In this round I calculated Fermi velocity, mean nearest-neighbour distance and density for 13 crystals that contain cobalt using SIESTA with PW91, and I list the values here. Mean atomic masses follow from the formulas alone. They are not output of the calculations. PW91 usually gives volumes slightly larger than measured, and so densities slightly too low.

\begin{tabular}{lrrrr}
\hline
crystal & mean Fermi velocity (×10⁵ m/s) & mean nearest-neighbour distance (Å) & mean atomic mass (u) & density (g/cm³) \\
\hline
CoSi2 (I4/mmm) & 5.538 & 2.3598 & 38 & 5.218 \\
AlCo (CsCl type) & 3.081 & 2.4752 & 43 & 6.111 \\
Nb2AlCo (F-43m) & 2.095 & 2.7264 & 68 & 7.231 \\
Co2PI (P-6m2) & 2.764 & 2.4324 & 69 & 7.030 \\
AlCoMo2 (F-43m) & 2.049 & 2.6421 & 69 & 8.123 \\
Zn2CoAg (P4/mmm) & 4.678 & 2.5632 & 74 & 8.954 \\
CoPd (R-3m) & 3.422 & 2.6495 & 83 & 10.272 \\
CoPtSeO (R3m) & 2.877 & 2.0774 & 87 & 10.117 \\
Co2NiPt (P3m1) & 3.513 & 2.4910 & 93 & 12.427 \\
Co2AuSn (P-6m2) & 2.441 & 2.4894 & 108 & 10.517 \\
LaZrCoAu (Amm2) & 3.275 & 2.6809 & 122 & 9.375 \\
CoPt (CsCl type) & 2.454 & 2.6139 & 127 & 15.339 \\
LaHfCoAu (Amm2) & 3.388 & 2.6381 & 143 & 11.210 \\
\hline
\end{tabular}

Of the crystals in the table, CoPt has the highest density (15.339 g/cm³) and CoSi2 the lowest density (5.218 g/cm³). Broadly, a crystal with a higher mean atomic mass also has a higher density in these results. The trend fails for LaZrCoAu and CoPd. LaZrCoAu leads in mean atomic mass, 122 u to 83 u, and yet its density of 9.375 g/cm³ is lower than the 10.272 g/cm³ of CoPd. Although the atoms of LaZrCoAu are heavier on average than those of CoPd, LaZrCoAu has the lower density. This is because its volume per atom is 21.52 Å³, against 13.36 Å³ for CoPd, and density is mean atomic mass over volume per atom. For the 3 entries that contain platinum, I get a mean density of 12.628 g/cm³. The other crystals give a mean of 8.404 g/cm³.